**Crystals of space group R3 that contain germanium: formation energy and band gap**

For 12 crystals of space group R3 that contain germanium, the formation energy and band gap were calculated with PBEsol using CP2K, and the results are given below. The column for mean atomic mass follows from the formula of each crystal and does not depend on the calculations.

| crystal | mean atomic mass (u) | formation energy (eV/atom) | band gap (eV) |
|---|---|---|---|
| Mg2SiGeO6 | 24.53 | -2.46 | 4.19 |
| MgZnGe2O6 | 33.09 | -1.86 | 2.49 |
| Cd2GeSnO6 | 51.22 | -1.37 | 0.43 |
| NaLiGeTeO6 | 32.62 | -1.52 | 2.55 |
| Ta3V3GaGe | 104.75 | -0.18 | 0.00 |
| WGe3Pb3O12 | 63.96 | -1.58 | 3.55 |
| Zn2GeSnO6 | 41.81 | -1.50 | 1.38 |
| Co3RuSi3Ge | 54.34 | -0.48 | 0.00 |
| Si3Ge3N8 | 29.59 | -0.60 | 3.09 |
| Nb2GeO6 | 39.38 | -2.33 | 1.94 |
| Ni3RuSi3Ge | 54.25 | -0.47 | 0.00 |
| Si5GeSnC5 | 32.65 | 0.13 | 1.60 |

Crystals with a higher formation energy mostly have a smaller band gap. The tendency does not hold for Si3Ge3N8 and Nb2GeO6. Although the formation energy of Si3Ge3N8 is higher (-0.60 eV/atom against -2.33 eV/atom), its band gap is larger (3.09 eV against 1.94 eV). The tendency also fails for Si5GeSnC5 and Co3RuSi3Ge. Although Si5GeSnC5 has the higher formation energy, 0.13 eV/atom against -0.48 eV/atom for Co3RuSi3Ge, its band gap of 1.60 eV is larger than that of Co3RuSi3Ge, which is 0.00 eV. On average, the band gap is 2.36 eV for the 7 crystals that contain oxygen and 0.94 eV for the rest.

With PBEsol, calculated band gaps usually fall below the measured values.